Here 9 crystals that contain scandium are listed with longitudinal speed of sound, maximum zone-centre phonon frequency without LO shift and bulk modulus. These values were calculated in SevenNet with SevenNet-l3i5.

\begin{tabular}{lrrr}
\hline
crystal & longitudinal speed of sound (km/s) & max. phonon at Γ, no LO shift (cm⁻¹) & bulk modulus (GPa) \\
\hline
Sc2CdTe4 (I-4) & 2.66 & 231 & 21 \\
ScTaS2 (P-3m1) & 5.48 & 314 & 127 \\
Sc4In3N7 (C2/m) & 7.29 & 550 & 187 \\
Sc3AlCu2O8 (R-3m) & 6.57 & 590 & 128 \\
Sc3TiO6 (P-62m) & 6.96 & 600 & 110 \\
YScGaN3 (P3m1) & 7.13 & 612 & 187 \\
ScFeBi2O6 (R3) & 4.66 & 613 & 104 \\
ScAlInN3 (C2/m) & 7.14 & 690 & 177 \\
ScTaSi2O8 (I-4m2) & 8.26 & 1008 & 230 \\
\hline
\end{tabular}

The bulk modulus and the longitudinal speed of sound tend to rise together in this table. Compare ScTaS2 with Sc3TiO6. The bulk modulus of ScTaS2 is higher: 127 GPa against 110 GPa. The longitudinal speed of sound of ScTaS2 is lower: 5.48 km/s against 6.96 km/s. The longitudinal speed of sound ranges from 2.66 km/s for Sc2CdTe4 to 8.26 km/s for ScTaSi2O8.